## Calculated volume per atom, density and minimum direct gap for crystals that contain yttrium

Below are calculated volume per atom, density and minimum direct gap for 6 crystals that contain yttrium. Method: PBEsol, program: unnamed code.

```json
[
  {"crystal": "YPO4", "structure": "I4_1/amd", "volume per atom (Å³)": 11.874, "density (g/cm³)": 4.286, "minimum direct gap (eV)": 6.07},
  {"crystal": "Y2ScAlO6", "structure": "C2/m", "volume per atom (Å³)": 11.165, "density (g/cm³)": 5.142, "minimum direct gap (eV)": 4.25},
  {"crystal": "Y3NbO7", "structure": "Cmcm", "volume per atom (Å³)": 12.804, "density (g/cm³)": 5.560, "minimum direct gap (eV)": 2.98},
  {"crystal": "LiYRhSb", "structure": "F-43m", "volume per atom (Å³)": 17.659, "density (g/cm³)": 7.535, "minimum direct gap (eV)": 1.17},
  {"crystal": "YN", "structure": "P6_3/mmc", "volume per atom (Å³)": 16.765, "density (g/cm³)": 5.096, "minimum direct gap (eV)": 0.86},
  {"crystal": "YIn3C3", "structure": "P6_3/mmc", "volume per atom (Å³)": 15.991, "density (g/cm³)": 6.963, "minimum direct gap (eV)": 0.42}
]
```

LiYRhSb has the largest volume per atom in the table at 17.659 Å³, and Y2ScAlO6 the smallest at 11.165 Å³. Minimum direct gap and volume per atom tend to move in opposite directions here. The crystals with a larger minimum direct gap mostly show a smaller volume per atom. This does not hold for LiYRhSb and YIn3C3, though: the minimum direct gap of LiYRhSb is larger (1.17 eV compared with 0.42 eV), yet its volume per atom is larger than that of YIn3C3 (17.659 Å³ compared with 15.991 Å³).